Calculated mean nearest-neighbour distance, density, Young's modulus and minimum optical phonon frequency of crystals that contain molybdenum

The table lists the mean nearest-neighbour distance, density, Young's modulus and minimum optical phonon frequency of 8 crystals that contain molybdenum, calculated with PET-OMat-S in UPET.

```
crystal     structure  mean nearest-neighbour distance (Å)  density (g/cm³)  Young's modulus (GPa)  min. optical phonon at Γ (cm⁻¹)
Pt2WMo5         P-4m2                                 2.57           13.917                  208.6                             80.9
NbMoSi          P-62m                                 2.58            7.701                  285.2                             79.5
PdMoSi2          P2_1                                 2.49            7.461                  175.5                            106.4
TaNbMoSi6          P2                                 2.56            6.934                  321.8                            140.7
Ti3MoSi3Ge         Pm                                 2.50            5.464                  170.7                            126.1
Co2Mo        P6_3/mmc                                 2.45            9.856                  275.3                             46.4
TiNi4Mo         F-43m                                 2.49            8.463                  238.2                             66.3
V4MoAs4C         P3m1                                 2.41            7.221                  250.1                             80.6
```

The density of Pt2WMo5, 13.917 g/cm³, is the maximum of the set. The minimum, 5.464 g/cm³, belongs to Ti3MoSi3Ge. Crystals with a higher density tend to have a lower minimum optical phonon frequency. Pt2WMo5 deviates from this trend: its density (13.917 g/cm³) exceeds that of NbMoSi (7.701 g/cm³), yet its minimum optical phonon frequency (80.9 cm⁻¹) is higher than that of NbMoSi (79.5 cm⁻¹). Averaged over the 4 crystals that contain silicon, the density is 6.890 g/cm³. The other crystals average 9.864 g/cm³.